Longitudinal speed of sound, estimated Vickers hardness and density in a set of crystals that contain aluminium

The following table covers 7 crystals that contain aluminium. Their longitudinal speed of sound, estimated Vickers hardness and density are not measured values but results of PET-OMAD-S calculations that I carried out with UPET.

```
crystal,structure,longitudinal speed of sound (km/s),estimated Vickers hardness (GPa),density (g/cm³)
Al2GaAs2P,Cm,5.6,5.7,3.8
Al3GaAs3P,R3m,5.6,5.6,3.8
AlGa2As3,Cmc2_1,4.9,5.5,4.8
AlIn4P5,I-4m2,5.1,4.9,4.4
AlIn3As4,I-42m,4.2,4.0,5.2
AlIn6As7,I-4m2,4.1,4.0,5.4
AlIn4As5,R3m,4.1,3.9,5.3
```

Crystals with a higher longitudinal speed of sound mostly have a lower density.